## Films that contain arsenic: ionisation energy, electron affinity and band gap

Calculations with HSE06 in VASP 6.6.1 gave ionisation energy, electron affinity and band gap for 10 films that contain arsenic, as tabulated below. Crystal structures were relaxed beforehand with LDA.

```
crystal	crystal structure	film	ionisation energy (eV)	electron affinity (eV)	band gap (eV)
CaBe2As2(11-20)	P-3m1	7.6 Å	4.43	2.486	1.9
AlBAs2(11-20)	R3m	5.5 Å	4.69	3.628	1.1
In3Sb2As(110)	–	14 Å, As at the surface	4.94	3.864	1.1
In3As2P(010)	Imm2	6.3 Å	5.40	4.336	1.1
Al3BAs4(11-20)	R3m	9.6 Å	5.40	4.232	1.2
In3AsP2(11-20)	P3m1	8.3 Å	5.52	3.627	1.9
B2SbAs(11-20)	R3m	3.5 Å	5.66	3.826	1.8
GaInAsP(11-20)	R3m	4.0 Å	5.76	3.353	2.4
AlAs(10-10)	wurtzite	3.4 Å	6.11	2.854	3.3
Zn2AsBr(11-20)	R3m	4.1 Å	6.19	2.896	3.3
```

In most pairs of crystals, the one with the larger band gap has the smaller electron affinity. Al3BAs4(11-20) and AlBAs2(11-20) do not fit this pattern. Band gap is larger for Al3BAs4(11-20) (1.2 eV against 1.1 eV), while its electron affinity is larger (4.232 eV against 3.628 eV). Mean electron affinity is 3.895 eV for the 3 crystals that contain boron and 3.345 eV for the rest. The largest electron affinity in the table belongs to In3As2P(010) at 4.336 eV, the smallest to CaBe2As2(11-20) at 2.486 eV.